# Crystals of three elements: computed degree of spin polarisation near the Fermi level and Fermi velocity

Using Quantum ESPRESSO at the revPBE level, we obtain the degree of spin polarisation near the Fermi level and Fermi velocity of 14 crystals of three elements, listed in the table. We take the crystal structures as relaxed with PBEsol and do not relax them again.

```
crystal,structure,degree of spin polarisation (%),mean Fermi velocity (×10⁵ m/s)
HfCoSi,half-Heusler,29.09,1.8
Mn2NF,R-3m,5.02,2.1
Fe2NF,R-3m,46.95,2.3
CoNiCu,Imm2,72.96,2.4
FeCo2Ni,P-6m2,61.50,2.6
CoCu2Pt,Pmmm,72.16,2.6
Ni2PdPt,Cmmm,65.73,2.7
CoNi2Pt,Pmmm,68.39,2.7
FeNi2Pt,Cmmm,61.28,2.9
NiReBi,half-Heusler,47.44,3.0
FeNiPt2,P-6m2,61.04,3.1
FeNiIr2,P-6m2,36.32,3.3
NbCrN2,R-3m,16.99,4.7
TaCrN2,R-3m,5.86,5.1
```

The degree of spin polarisation near the Fermi level spans from 5.02 % for Mn2NF to 72.96 % for CoNiCu. For these crystals, knowing the Fermi velocity tells us little about the degree of spin polarisation near the Fermi level. The 4 crystals that contain nitrogen have a mean degree of spin polarisation near the Fermi level of 18.71 %, and the others have one of 57.59 %.